The band gap and effective electron mass of 17 crystals of space group Cm follow. They were calculated with CP2K, using LDA. The atomic positions and cells were relaxed with r2SCAN before this step. Mean atomic mass comes from the chemical formula alone, not from the calculations. Measured band gaps are usually larger than those from LDA.

| crystal | band gap (eV) | electron mass (mₑ) | mean atomic mass (u) |
|---|---|---|---|
| Cd5PbSe4S2 | 0.6 | 0.179 | 95.8 |
| Ag10SbPS8 | 0.6 | 0.209 | 74.4 |
| Si4Ge5Sn | 0.3 | 0.227 | 59.4 |
| Al6Sb3As2P | 0.6 | 0.120 | 59.0 |
| MgZn3Cd2O6 | 0.4 | 0.107 | 45.1 |
| AlGaIn2O6 | 1.3 | 0.212 | 42.2 |
| LaY5Al2O12 | 4.3 | 0.491 | 41.5 |
| MgZn4CdO6 | 0.7 | 0.140 | 41.2 |
| LaY2Sc3O9 | 3.2 | 1.002 | 39.7 |
| GaAlP2 | 1.5 | 0.302 | 39.7 |
| YSc4InN6 | 0.5 | 0.267 | 39.0 |
| Sc2Al3InCd3O12 | 1.8 | 0.368 | 38.8 |
| MgZnGe2O4 | 1.2 | 0.704 | 37.4 |
| ScAl4Ga3N8 | 3.1 | 0.274 | 29.6 |
| Mg3ScAl3In2O12 | 2.9 | 0.353 | 29.5 |
| Sc3Al3Ga2N8 | 1.4 | 0.693 | 29.2 |
| MgVAsO6 | 2.0 | 2.754 | 27.4 |

- The band gap is largest for LaY5Al2O12, 4.3 eV, and smallest for Si4Ge5Sn, 0.3 eV.
- In most cases a larger effective electron mass goes with a larger band gap. This is a tendency, not a law.
- An exception: MgZnGe2O4 has a larger effective electron mass than ScAl4Ga3N8 (0.704 mₑ against 0.274 mₑ). Its band gap is smaller all the same (1.2 eV against 3.1 eV).
- The tendency also fails for Si4Ge5Sn compared with Al6Sb3As2P. Si4Ge5Sn has the larger effective electron mass (0.227 mₑ against 0.120 mₑ). Its band gap is nevertheless smaller (0.3 eV against 0.6 eV).
- Crystals that contain yttrium: 3 entries, mean band gap 2.7 eV. All others: mean band gap 1.3 eV.